### Crystals of three elements: density, minimum direct gap and volume per atom

This brief covers 7 crystals of three elements. The density, minimum direct gap and volume per atom in the table come from my PBE+D3(BJ) calculations in CP2K 2026.2. Unlike the other columns, the mean atomic mass follows from the formula alone.

| crystal | structure | mean atomic mass (u) | density (g/cm³) | minimum direct gap (eV) | volume per atom (Å³) |
|---|---|---|---|---|---|
| Ca2NF | P-3m1 | 28 | 2.988 | 1.67 | 15.72 |
| NaInCl4 | R-3m | 47 | 3.224 | 2.22 | 24.00 |
| ZnPbTe2 | P-6m2 | 132 | 5.959 | 0.65 | 36.77 |
| In4AsP3 | Amm2 | 78 | 4.909 | 0.23 | 26.52 |
| ZnHgI4 | P-4m2 | 129 | 5.578 | 1.50 | 38.38 |
| BaIF | P4/nmm | 94 | 5.342 | 4.39 | 29.35 |
| BaICl | P4/nmm | 100 | 4.629 | 4.00 | 35.83 |

Where the mean atomic mass is higher, the volume per atom is usually larger too. ZnPbTe2 and ZnHgI4 do not fit the tendency. With 132 u against 129 u, ZnPbTe2 has the higher mean atomic mass, while its volume per atom of 36.77 Å³ is smaller than the 38.38 Å³ of ZnHgI4.

The crystals that contain iodine, 3 in number, average 34.52 Å³ in volume per atom, while the rest average 25.75 Å³. I find the largest volume per atom for ZnHgI4 (38.38 Å³) and the smallest for Ca2NF (15.72 Å³).